This table summarises the degree of spin polarisation near the Fermi level, maximum atomic spin moment and density of states near the Fermi level of 8 crystals of two elements. Each value comes from an HSE06 calculation run in the unnamed plane-wave code. The crystal structures were relaxed beforehand with r2SCAN.

\begin{tabular}{lrrrr}
\hline
crystal & structure & degree of spin polarisation (\%) & max. spin moment of an atom (μB) & DOS within 0.2 eV of the Fermi level (states/eV per atom) \\
\hline
MnAl & CsCl type & 44.0 & 3.738 & 0.297 \\
Al3Fe4 & I4/mmm & 15.1 & 2.944 & 0.300 \\
FeSn & P6/mmm & 2.8 & 2.929 & 0.313 \\
GaFe3 & Cu3Au type & 46.2 & 2.916 & 0.444 \\
CoPt3 & Cu3Au type & 3.7 & 2.499 & 0.521 \\
VAu & P4/nmm & 15.4 & 1.107 & 0.502 \\
V3Cu & Pm-3n & 42.2 & 0.668 & 0.573 \\
InNi3 & P6\_3/mmc & 32.6 & 0.629 & 0.377 \\
\hline
\end{tabular}

MnAl tops the table for maximum atomic spin moment with 3.738 μB, while InNi3 comes last with 0.629 μB. The maximum atomic spin moment and the density of states near the Fermi level broadly move in opposite directions: crystals with a larger maximum atomic spin moment mostly show a lower density of states near the Fermi level.

CoPt3 and InNi3 go against this tendency. CoPt3 has the larger maximum atomic spin moment (2.499 μB against 0.629 μB), yet its density of states near the Fermi level is higher (0.521 states/eV per atom against 0.377 states/eV per atom). Although the maximum atomic spin moment of Al3Fe4 (2.944 μB) is close to that of GaFe3 (2.916 μB), their density of states near the Fermi level differs markedly: 0.300 states/eV per atom against 0.444 states/eV per atom.